**Calculated product of resistivity and mean free path and basal-plane Drude plasma energy of crystals of three elements**

Below are the product of resistivity and mean free path and basal-plane Drude plasma energy of 12 crystals of three elements. The values come from PBEsol calculations done in VASP 6.6.1, not from measurement. No calculation was needed for the mean atomic mass, which is given by the formula.

```
crystal  structure  mean atomic mass (u)  resistivity × mean free path (×10⁻¹⁶ Ω m²)  basal-plane Drude plasma energy (eV)
TaNbC2       P-4m2                  74.5                                        10.1                                 5.705
FeCoPt2       R-3m                 126.2                                         7.2                                 7.222
InCu2Au      P-3m1                 109.7                                         8.8                                 8.126
In2CuRh     P4/mmm                  99.0                                        11.4                                 5.258
TaGaN2        P3m1                  69.7                                        13.1                                 3.778
NiCu3Pt       P3m1                  88.9                                        13.1                                 3.150
In2SbN         R3m                  91.4                                        19.1                                 4.533
AlCuAu2      I-4m2                 121.1                                        12.0                                 7.012
ZrTaB2      P4/mmm                  73.4                                         9.8                                 6.324
WMoN2         P3m1                  77.0                                         9.1                                 4.575
SrPdAs    P6_3/mmc                  89.7                                        15.0                                 5.586
NbVC2         R-3m                  42.0                                         9.1                                 5.597
```

- The highest basal-plane Drude plasma energy belongs to InCu2Au, at 8.126 eV. The lowest belongs to NiCu3Pt, at 3.150 eV.
- As a rule, the basal-plane Drude plasma energy tends to be lower where the product of resistivity and mean free path is larger.
- Compare AlCuAu2 and WMoN2: AlCuAu2 has a larger product of resistivity and mean free path, 12.0 ×10⁻¹⁶ Ω m² against 9.1 ×10⁻¹⁶ Ω m², and still its basal-plane Drude plasma energy of 7.012 eV is higher than the 4.575 eV of WMoN2.
- If we take only the 3 crystals that contain nitrogen, the mean basal-plane Drude plasma energy is 4.295 eV, compared with 5.998 eV for the remaining ones.